For 18 crystals that contain nickel, the elastic constant C33 and elastic constant C13 were calculated with PET-OMat-S using UPET 0.3.1, and the values are given below.

| crystal | C33 (GPa) | C13 (GPa) |
|---|---|---|
| Mn2Ni3Pd3 (P4mm) | 191.7 | 125.5 |
| Li2Al4NiPt (R-3m) | 249.9 | 45.2 |
| NiAg (I4_1/amd) | 173.7 | 115.2 |
| Ni7CuC2 (P4/mmm) | 340.3 | 114.3 |
| NiPdSi4 (R-3m) | 178.3 | 104.1 |
| Ta3Ni4 (R-3) | 325.4 | 152.9 |
| Co2NiIrGe4 (P4/mmm) | 173.0 | 128.1 |
| CoNi2Cu (P4mm) | 241.8 | 149.1 |
| MnNiTeSe (P3m1) | 113.0 | 64.5 |
| Mn3Ni3AsP2 (P-62m) | 157.9 | 102.8 |
| Al3NiCu2 (P-3m1) | 253.4 | 72.4 |
| V3NiSi4 (R3) | 257.4 | 115.5 |
| Ni2Pd (I4/mmm) | 223.5 | 162.6 |
| Al4Ni3Cu (P4/mmm) | 187.5 | 127.3 |
| NiPd2RuSi2 (P3m1) | 104.4 | 125.8 |
| Co2NiPt (I4/mmm) | 245.7 | 113.0 |
| InNiAgPd (P3m1) | 192.7 | 93.8 |
| NiCuSn2O6 (R3) | 193.9 | 92.1 |

The highest elastic constant C13 in the table is found for Ni2Pd (162.6 GPa), the lowest for Li2Al4NiPt (45.2 GPa). In this set, the elastic constant C33 and the elastic constant C13 appear to be unrelated. Among the crystals, 3 contain aluminium. Their mean elastic constant C13 is 81.6 GPa, against 117.3 GPa for the remainder. The elastic constant C33 of Li2Al4NiPt, 249.9 GPa, is close to that of Co2NiPt, 245.7 GPa. The elastic constant C13, however, is 45.2 GPa for Li2Al4NiPt and 113.0 GPa for Co2NiPt.

No conclusion can be drawn from such calculations as to whether each of these crystals can be made, and some have been described only on paper.